Calculated volume per atom, formation energy and density of crystals of space group R-3

This page collects calculated volume per atom, formation energy and density for 8 crystals of space group R-3. The calculations were carried out in VASP at the PBEsol level. Mean atomic masses are taken from the formulas and are not results of the calculations.

```
crystal	volume per atom (Å³)	formation energy (eV/atom)	mean atomic mass (u)	density (g/cm³)
Zr3Hf3AlSn	20.78	-0.278	119.35	9.5
YScB2S6	20.06	-1.139	34.78	2.9
Mo6PbS8	18.19	-0.758	69.29	6.3
InCu6AuS4	16.08	0.026	68.44	7.1
BaSbO3	15.06	-2.164	61.42	6.8
Y3ScO6	13.88	-3.697	40.77	4.9
CaLu2FeO6	11.95	-2.814	54.19	7.5
Ba2CoB6O12	11.28	-2.476	28.12	4.1
```

Crystals with a larger volume per atom tend to have a higher formation energy as well. An exception is found for YScB2S6 and InCu6AuS4: the volume per atom of YScB2S6 is larger (20.06 Å³ against 16.08 Å³), yet its formation energy is lower (-1.139 eV/atom against 0.026 eV/atom).

The largest volume per atom in the table is found for Zr3Hf3AlSn (20.78 Å³), the smallest for Ba2CoB6O12 (11.28 Å³). Averaged over the 4 crystals that contain oxygen, the volume per atom is 13.04 Å³. For the remaining crystals, the average is 18.78 Å³.

Calculations like these leave open whether all listed crystals can be made, since some of them exist only on paper.